**Films with (11-20) faces: band gap, ionisation energy and electron affinity**

This table holds 17 films with (11-20) faces. The band gap, ionisation energy and electron affinity shown for each were calculated with PBEsol in SIESTA 5.4.2. All calculations start from structures relaxed with another method, r2SCAN.

| crystal | crystal structure | film | band gap (eV) | ionisation energy (eV) | electron affinity (eV) |
|---|---|---|---|---|---|
| AlBSbN(11-20) | P3m1 | 6.8 Å | 0.278 | 4.4 | 4.1 |
| SrAlSnH(11-20) | P3m1 | 8.9 Å | 0.431 | 3.7 | 3.3 |
| Al2SbP(11-20) | P3m1 | 14.3 Å | 0.685 | 4.6 | 3.9 |
| In5P3N2(11-20) | R3m | 7.8 Å | 0.702 | 5.1 | 4.4 |
| NaSnP(11-20) | P6_3mc | 3.9 Å | 0.836 | 3.6 | 2.8 |
| InAlN2(11-20) | R3m | 6.6 Å | 1.040 | 5.2 | 4.1 |
| B2PN(11-20) | R3m | 5.8 Å | 1.141 | 5.4 | 4.2 |
| AlGaInAs3(11-20) | P3m1 | 4.2 Å | 1.822 | 5.4 | 3.5 |
| AlGa3InP5(11-20) | R3m | 3.9 Å | 1.982 | 5.6 | 3.7 |
| CdHgTeS(11-20) | R3m | 4.4 Å | 1.995 | 5.5 | 3.6 |
| MgZnO2(11-20) | R3m | 4.9 Å | 2.172 | 5.3 | 3.1 |
| Zn4HgTe5(11-20) | R3m | 4.4 Å | 2.342 | 5.4 | 3.1 |
| ZnSe(11-20) | wurtzite | 8.1 Å | 2.421 | 6.0 | 3.6 |
| MgScGaO4(11-20) | R3m | 4.9 Å | 3.112 | 5.4 | 2.3 |
| ZnS(11-20) | wurtzite | 5.8 Å | 3.164 | 6.3 | 3.1 |
| LaLuO3(11-20) | P3m1 | 3.7 Å | 3.252 | 4.4 | 1.1 |
| SiC(11-20) | wurtzite | 4.6 Å, H-capped | 3.555 | 5.5 | 1.9 |

Of all entries, In5P3N2(11-20) has the largest electron affinity, at 4.4 eV, and LaLuO3(11-20) the smallest, at 1.1 eV. In most cases, the crystals whose band gap is larger are those whose electron affinity is smaller. Among the exceptions I count ZnSe(11-20) and NaSnP(11-20). Here the crystal with the larger band gap, ZnSe(11-20) (2.421 eV against 0.836 eV), has the larger electron affinity (3.6 eV against 2.8 eV). Among the 3 crystals that contain oxygen, the electron affinity averages 2.2 eV. The remaining crystals average 3.5 eV.